**Distance to the site's neighbours and change in volume per atom of point defects in crystals that contain gallium**

We calculated distance to the site's neighbours and change in volume per atom for 15 point defects in crystals that contain gallium with SevenNet-l3i5+D3(BJ), using SevenNet 0.13.0. The table gives the results.

| crystal | crystal structure | defect | mean distance to neighbours (Å) | change in volume (%) |
|---|---|---|---|---|
| GaInSe2 | P3m1 | 25% Ge | 2.56 | 0.16 |
| AlGaO3 | Cm | 8.33% N | 1.93 | 0.44 |
| GaN | zinc blende | Se-doped, cell of 32 atoms | 2.33 | 4.55 |
| Ga4Te2SeS | P3m1 | P-doped, cell of 32 atoms | 2.37 | -0.15 |
| ScAlGaInO6 | R3 | Si-doped, cell of 40 atoms | 1.85 | -0.62 |
| GaInAsP | R3m | Si-doped, cell of 32 atoms | 2.42 | -0.04 |
| Ga5InP6 | P3m1 | 6.67% Zn | 2.37 | -0.20 |
| GaInO3 | P6_3/mmc | 25% Ge | 1.94 | 1.20 |
| GaAs | zinc blende | Te-doped, cell of 54 atoms | 2.70 | 1.17 |
| GaSe | P-6m2 | 25% Ge | 2.52 | -1.16 |
| Al2GaF9 | Cmmm | O-doped, cell of 24 atoms | 1.82 | 0.87 |
| GaInTe2 | P3m1 | 5.56% Br | 2.89 | -0.24 |
| Ga5InN6 | R3 | P-doped, cell of 24 atoms | 2.25 | 4.22 |
| Al2Ga2Se3S | P3m1 | Cl-doped, cell of 48 atoms | 2.56 | 0.09 |
| Ga2In2Se3S | P3m1 | Ge-doped, cell of 32 atoms | 2.59 | 0.27 |

GaInTe2 with 5.56% Br has the largest distance to the site's neighbours in the table, 2.89 Å. The smallest distance to the site's neighbours, 1.82 Å, belongs to O-doped Al2GaF9. In this set, the distance to the site's neighbours does not follow the change in volume per atom in any clear way. The mean distance to the site's neighbours is 1.91 Å for the 3 crystals that contain oxygen and 2.45 Å for the remainder.